## Table of elastic constant C11, density of states near the Fermi level and volume per atom for crystals of space group P4/nmm

Using PBE in the unnamed code, we calculate the elastic constant C11, density of states near the Fermi level and volume per atom for each of 12 crystals of space group P4/nmm. The table shows the values.

```
crystal   C11 (GPa)  DOS within 0.2 eV of the Fermi level (states/eV per atom)  volume per atom (Å³)
HfTiN2        472.8                                                       0.40                 10.83
ZrHfN2        452.4                                                       0.31                 11.94
TaNbN         427.1                                                       0.57                 13.24
HfTaN         354.1                                                       0.47                 14.63
ZrCoP2        276.2                                                       0.64                 14.41
ZrNiP2        257.3                                                       0.44                 14.60
MoSiAs        238.5                                                       0.59                 15.56
ZrIrP2        192.8                                                       0.44                 16.10
ZrSiTe        170.2                                                       0.25                 22.91
ZrSnTe        138.3                                                       0.26                 24.70
LaAgBiSb      102.9                                                       0.28                 27.92
LaZnSbS        62.2                                                       0.13                 25.68
```

In most cases, a higher elastic constant C11 goes with a smaller volume per atom. HfTaN and ZrCoP2 go against this tendency. The elastic constant C11 of HfTaN is higher (354.1 GPa against 276.2 GPa), yet its volume per atom is larger (14.63 Å³ against 14.41 Å³). Among the crystals that contain nitrogen, 4 in all, the mean elastic constant C11 is 426.6 GPa. For the rest it is 179.8 GPa.